The values of maximum zone-centre phonon frequency without LO shift, band gap and formation energy below were calculated, not measured. They cover 6 crystals of four elements and were obtained with SCAN in VASP. Unlike the other columns, the mean atomic mass follows from the formula and was not calculated.

| crystal | mean atomic mass (u) | max. phonon at Γ, no LO shift (cm⁻¹) | band gap (eV) | formation energy (eV/atom) |
|---|---|---|---|---|
| Ag2PbAsI (P3m1) | 125.0 | 193 | 0.624 | -0.15 |
| AlGaSbAs (P3m1) | 73.3 | 362 | 0.000 | -0.25 |
| Al2InAsP2 (I-4m2) | 50.9 | 432 | 1.813 | -0.55 |
| Al2GaAsP2 (I-4m2) | 43.4 | 450 | 1.819 | -0.59 |
| Sr2ZrPbO6 (Fm-3m) | 57.0 | 823 | 2.913 | -2.75 |
| Ba2ZrSnO6 (P4/mmm) | 58.1 | 708 | 2.962 | -3.11 |

Crystals with a higher formation energy mostly have a lower maximum zone-centre phonon frequency without LO shift. Sr2ZrPbO6 and Ba2ZrSnO6 go against the tendency. The formation energy is higher for Sr2ZrPbO6, at -2.75 eV/atom against -3.11 eV/atom. Its maximum zone-centre phonon frequency without LO shift is still higher, at 823 cm⁻¹ against 708 cm⁻¹. The highest maximum zone-centre phonon frequency without LO shift belongs to Sr2ZrPbO6. The lowest belongs to Ag2PbAsI.